# Films that contain phosphorus and their calculated work function and density of states near the Fermi level

This table holds calculated values of the work function and density of states near the Fermi level for 19 films that contain phosphorus, obtained with PBE in SIESTA 5.4.2. The calculations start from crystal structures relaxed with PBEsol.

| crystal | crystal structure | film | work function (eV) | DOS within 0.2 eV of the Fermi level (states/eV per atom) |
|---|---|---|---|---|
| Zr4AuP(101) | P4/mcc | 4.1 Å | 3.120 | 1.036 |
| TaNbP2(11-20) | P-6m2 | 4.9 Å | 4.191 | 0.955 |
| Co3B2P(010) | – | 11 Å, P at the surface | 5.084 | 0.758 |
| WP(11-20) | WC type | 9.6 Å | 4.533 | 0.728 |
| MoP(11-20) | WC type | 11.2 Å | 4.457 | 0.726 |
| RuP(100) | Pnma | 11.0 Å | 4.775 | 0.707 |
| TaNbAsP(010) | Imm2 | 8.5 Å | 4.415 | 0.702 |
| TaWMoP3(010) | Amm2 | 9.7 Å | 4.214 | 0.658 |
| LaCo2P2(101) | I4/mmm | 7.1 Å | 3.987 | 0.621 |
| ScMnNi2P2(010) | Pmc2_1 | 20.6 Å | 2.715 | 0.610 |
| Ta2BP(11-20) | R-3m | 8.3 Å | 4.185 | 0.542 |
| WP2(110) | C2/m | 5.8 Å | 4.870 | 0.508 |
| Ta2AsP(010) | Imm2 | 10.2 Å | 4.415 | 0.504 |
| ZrMoP(10-10) | P-62m | 17.9 Å | 3.292 | 0.503 |
| ZrMoP2(11-20) | P-6m2 | 4.9 Å | 3.851 | 0.497 |
| NiBiP(100) | Pca2_1 | 9.0 Å | 4.049 | 0.448 |
| MoP2(100) | C2/m | 11.1 Å | 4.561 | 0.378 |
| ZrP2(010) | Pnma | 7.0 Å | 4.198 | 0.297 |
| ScP(11-20) | P6_3/mmc | 9.2 Å | 3.887 | 0.283 |

We find no clear connection between the density of states near the Fermi level and the work function of these crystals. With 0.508 states/eV per atom and 0.503 states/eV per atom, the density of states near the Fermi level of WP2(110) and ZrMoP(10-10) is almost equal, while the work function is 4.870 eV for WP2(110) and 3.292 eV for ZrMoP(10-10). For the crystals that contain zirconium, 4 in number, the mean work function is 3.615 eV, while the remaining crystals average 4.289 eV. The work function is largest for Co3B2P(010), at 5.084 eV, and smallest for ScMnNi2P2(010), at 2.715 eV.